### Calculated mean nearest-neighbour distance and surface energy of films that contain gallium

The table collects PET-OMAD-S results from UPET for the mean nearest-neighbour distance and surface energy of 19 films that contain gallium.

```
crystal,crystal structure,film,mean nearest-neighbour distance (Å),surface energy (J/m²)
VGaS4(110),Cmcm,16.9 Å,2.1602,0.808
AlGa3AsP3(010),Cm,7.9 Å,2.3460,0.833
GaAlAs2(100),P-4m2,10.2 Å,2.4399,0.712
Li3Ga2(0001),R-3m,13.8 Å,2.5957,1.773
Ga3Sb2As(100),I-4m2,6.3 Å,2.5473,0.546
AlGaAsN(11-20),R3m,5.3 Å,2.0198,0.522
ScTaGa2Si2(100),C2,8.9 Å,2.5558,1.318
GaSb(10-10),wurtzite,14.9 Å,2.6231,0.451
Al2Ga3SbAs4(010),Imm2,8.3 Å,2.4622,0.634
GaIn2P3(11-20),P3m1,4.1 Å,2.3942,0.593
Al3Ga2Sb3As2(010),Cm,6.4 Å,2.5294,0.612
GaAgTeSe(010),Cc,4.3 Å,2.4914,0.268
GaAlP2(11-20),R3m,7.8 Å,2.3308,0.944
Al2Ga3As5(11-20),R3m,6.1 Å,2.4437,0.720
Al2Ga3P5(11-20),R3m,7.8 Å,2.3289,0.933
Ga4InAs2P3(010),Cm,7.9 Å,2.3768,0.708
AgGaS2(110),I-42d,16.0 Å,2.3136,0.400
AlGa2SbAs2(100),Pmn2_1,6.2 Å,2.4769,0.636
AlGa2In2P5(010),Cm,7.9 Å,2.3730,0.797
```

We find no clear connection between the surface energy and the mean nearest-neighbour distance of these crystals. With 2.6231 Å, GaSb(10-10) tops the table in mean nearest-neighbour distance, and AlGaAsN(11-20) comes last with 2.0198 Å.